Calculated quantities: density of states near the Fermi level and distance to the site's neighbours. Set: 16 carbon-doped crystals that contain nitrogen. Method: r2SCAN. Program: VASP 6.6.1.

```
crystal   crystal structure                     defect  DOS within 0.4 eV of the Fermi level (states/eV per atom)  mean distance to neighbours (Å)
In3As2N                P3m1  C-doped, cell of 24 atoms                                                       0.14                           2.2973
NbN               NiAs type  C-doped, cell of 36 atoms                                                       0.31                           2.2371
ZrTiN                Pmn2_1  C-doped, cell of 24 atoms                                                       0.51                           2.2113
TaN               NiAs type  C-doped, cell of 36 atoms                                                       0.19                           2.1978
W3MoN4                P-6m2  C-doped, cell of 24 atoms                                                       0.49                           2.1858
WN                  WC type  C-doped, cell of 36 atoms                                                       0.48                           2.1793
WMoN2                  P3m1  C-doped, cell of 32 atoms                                                       0.38                           2.1688
HfTi3N4                R-3m  C-doped, cell of 32 atoms                                                       0.38                           2.1677
TaNbN                  P31m  C-doped, cell of 27 atoms                                                       0.35                           2.1611
MoN                P6_3/mmc  C-doped, cell of 32 atoms                                                       0.37                           2.1571
TiMoN2                P-3m1  C-doped, cell of 36 atoms                                                       0.47                           2.1549
Ta4N5                  I4/m  C-doped, cell of 36 atoms                                                       0.17                           2.0663
Fe2N                  P-31m  C-doped, cell of 27 atoms                                                       0.60                           1.9710
Al2InPN2               P3m1  C-doped, cell of 24 atoms                                                       0.09                           1.9015
CaN2                 I4/mmm  C-doped, cell of 24 atoms                                                       0.43                           1.2055
SrN2                 I4/mmm  C-doped, cell of 24 atoms                                                       0.49                           1.2036
```

The values of density of states near the Fermi level and distance to the site's neighbours in the table are not related in a clear way. Distance to the site's neighbours ranges from 1.2036 Å for C-doped SrN2 to 2.2973 Å for C-doped In3As2N.